Table of Poisson's ratio, minimum optical phonon frequency and longitudinal speed of sound for crystals of space group P-4m2

The table lists the Poisson's ratio, minimum optical phonon frequency and longitudinal speed of sound of 17 crystals of space group P-4m2, calculated with r2SCAN in VASP 6.6.1.

\begin{tabular}{lrrr}
\hline
crystal & Poisson's ratio & min. optical phonon at Γ (cm⁻¹) & longitudinal speed of sound (km/s) \\
\hline
B2AsP & 0.128 & 261.22 & 9.29 \\
B2SbAs & 0.152 & 161.16 & 6.80 \\
Si3Ge & 0.213 & 132.94 & 7.56 \\
In2PN & 0.317 & 89.44 & 5.10 \\
Si2GeSn & 0.220 & 86.13 & 5.76 \\
Si7Sn & 0.220 & 83.64 & 7.46 \\
GaInP2 & 0.262 & 82.20 & 5.50 \\
GaBSb2 & 0.219 & 78.45 & 4.89 \\
MgHgS2 & 0.365 & 51.85 & 4.08 \\
Cd2SeS & 0.370 & 46.97 & 3.89 \\
In3AgSb2Te2 & 0.323 & 28.46 & 3.44 \\
HgCdSe2 & 0.371 & 23.87 & 3.24 \\
HgCdTe2 & 0.345 & 22.76 & 2.98 \\
Hg2SeS & 0.388 & 14.21 & 3.05 \\
In3AuP2Te2 & 0.329 & 12.94 & 3.78 \\
GaTlSb2 & 0.282 & 10.94 & 3.33 \\
Hg4Te3Se & 0.361 & 10.81 & 2.78 \\
\hline
\end{tabular}

Crystals with a higher minimum optical phonon frequency mostly have a higher longitudinal speed of sound as well. HgCdSe2 departs from the tendency relative to In3AuP2Te2: a higher minimum optical phonon frequency (23.87 cm⁻¹ against 12.94 cm⁻¹) with a lower longitudinal speed of sound (3.24 km/s against 3.78 km/s). The minimum optical phonon frequency ranges from 10.81 cm⁻¹ for Hg4Te3Se to 261.22 cm⁻¹ for B2AsP. Mean minimum optical phonon frequency: 166.94 cm⁻¹ for the 3 crystals that contain boron, 49.80 cm⁻¹ for the rest.